The table lists 6 point defects in crystals that contain germanium together with their outward shift of the neighbours, gap between filled and empty levels and maximum shift of a host atom, calculated with r2SCAN in the unnamed plane-wave code.

\begin{tabular}{lrrrrr}
\hline
crystal & crystal structure & defect & mean outward shift of neighbours (Å) & gap between filled and empty levels (eV) & max. shift of a host atom (Å) \\
\hline
Si6Ge3Sn & R3m & Si vacancy (site 5 of 6), cell of 29 atoms & -0.5 & 0.000 & 2.1 \\
Si11Ge3 & Cm & Si vacancy (site 10 of 11), cell of 55 atoms & -0.2 & 0.000 & 0.4 \\
Si2Ge & C2/m & Ge vacancy (next to 3 Ge and 1 Si), cell of 71 atoms & -0.2 & 0.000 & 0.3 \\
SiGeSnN4 & Pm & Sn-on-Ge antisite (site 1 of 2), cell of 28 atoms & 0.1 & 1.832 & 0.2 \\
GeSnO4 & Cmmm & Ge-on-Sn antisite, cell of 24 atoms & -0.1 & 1.538 & 0.1 \\
ZnGeO3 & R-3 & Zn-on-Ge antisite, cell of 40 atoms & 0.1 & 0.384 & 0.1 \\
\hline
\end{tabular}

The 3 crystals that contain tin have a mean gap between filled and empty levels of 1.123 eV. For the remaining crystals the mean is 0.128 eV. Crystals with a larger gap between filled and empty levels tend to have a larger outward shift of the neighbours as well. An exception is the Ge-on-Sn antisite in GeSnO4 compared with the Zn-on-Ge antisite in ZnGeO3. Although the Ge-on-Sn antisite in GeSnO4 has the larger gap between filled and empty levels, 1.538 eV against 0.384 eV, its outward shift of the neighbours of -0.1 Å is smaller than the 0.1 Å of the Zn-on-Ge antisite in ZnGeO3.